## Calculated minimum direct gaps of crystals that contain sulfur

What follows is a table of minimum direct gaps for 16 crystals that contain sulfur, computed with VASP 6.6.1 at the SCAN level. Structural relaxation was done in a separate, earlier step with PBEsol, and the values here were computed on the resulting structures. The mean atomic mass listed here follows from the formula and is therefore independent of the calculations.

| crystal | structure | minimum direct gap (eV) | mean atomic mass (u) |
|---|---|---|---|
| Cd4HgS5 | Cm | 1.07 | 81.1 |
| SnS | Cmcm | 1.02 | 75.4 |
| KYHf2S6 | Amm2 | 1.64 | 67.7 |
| Ga2TeS2 | I4_1md | 2.50 | 66.2 |
| PbSO3 | P2_1/m | 3.71 | 57.5 |
| RuS2 | Pnnm | 1.60 | 55.1 |
| CsZnPS4 | I-4 | 3.10 | 51.1 |
| Zn2GaCuS4 | I-42m | 1.75 | 49.0 |
| Cs2CdS2O6 | R-3m | 4.20 | 48.9 |
| AlInS3 | R-3 | 2.33 | 47.6 |
| ZnGa2S4 | I-4 | 2.92 | 47.6 |
| Sc2GaInS6 | P-6m2 | 0.59 | 46.7 |
| Cs2S3N2O3 | Pm | 1.52 | 43.8 |
| MgZn3S4 | Cm | 2.95 | 43.6 |
| NaBS2 | P2_1/c | 2.39 | 24.5 |
| NaLiS2 | P6_3/mmc | 1.31 | 23.5 |

Among the crystals listed, the largest minimum direct gap belongs to Cs2CdS2O6 (4.20 eV) and the smallest minimum direct gap to Sc2GaInS6 (0.59 eV). The minimum direct gaps do not follow the mean atomic masses in any clear way across this set. A close match in mean atomic mass does not imply a close match in minimum direct gap, as the comparison of Zn2GaCuS4 and Cs2CdS2O6 shows: their mean atomic masses are 49.0 u and 48.9 u, their minimum direct gaps 1.75 eV and 4.20 eV. For the 3 crystals that contain oxygen, the mean minimum direct gap comes to 3.14 eV, against 1.94 eV for the other entries.